Computed lattice parameter c, formation energy and net spin moment per atom outside the frozen 4f shells, crystals of space group Ibam

For 8 crystals of space group Ibam, the table shows lattice parameter c, formation energy and net spin moment per atom outside the frozen 4f shells. These are results of PBE calculations run in VASP 6.6.1. The column of mean atomic mass needs no calculation, only the formula.

| crystal | c (Å) | formation energy (eV/atom) | mean atomic mass (u) | net moment per atom, without frozen 4f (μB) |
|---|---|---|---|---|
| Pr2Co3Ge5 | 5.931 | -0.57 | 82.2 | 0.071 |
| Nd2Co3Si5 | 5.669 | -0.72 | 60.6 | 0.043 |
| Sm2Fe3As4 | 5.574 | -0.71 | 85.3 | 0.000 |
| Sm2Mn3Si5 | 5.482 | -0.56 | 60.6 | 0.064 |
| Er2Ga5Ni3 | 5.476 | -0.60 | 85.9 | 0.000 |
| Sm2FeB4 | 5.216 | 0.06 | 57.1 | 0.242 |
| Ho2Mn4Si5 | 5.153 | -0.46 | 62.7 | 0.000 |
| Ho2Ni5Re4 | 4.824 | -0.01 | 124.4 | 0.000 |

As a rule, though with exceptions, a crystal with a higher mean atomic mass here has a smaller net spin moment per atom outside the frozen 4f shells. Pr2Co3Ge5 and Nd2Co3Si5 are an exception. The mean atomic mass of Pr2Co3Ge5, 82.2 u, exceeds that of Nd2Co3Si5, 60.6 u, yet the net spin moment per atom outside the frozen 4f shells of Pr2Co3Ge5 is larger: 0.071 μB against 0.043 μB. Mean net spin moment per atom outside the frozen 4f shells: 0.102 μB for the 3 crystals that contain samarium, 0.023 μB for the rest.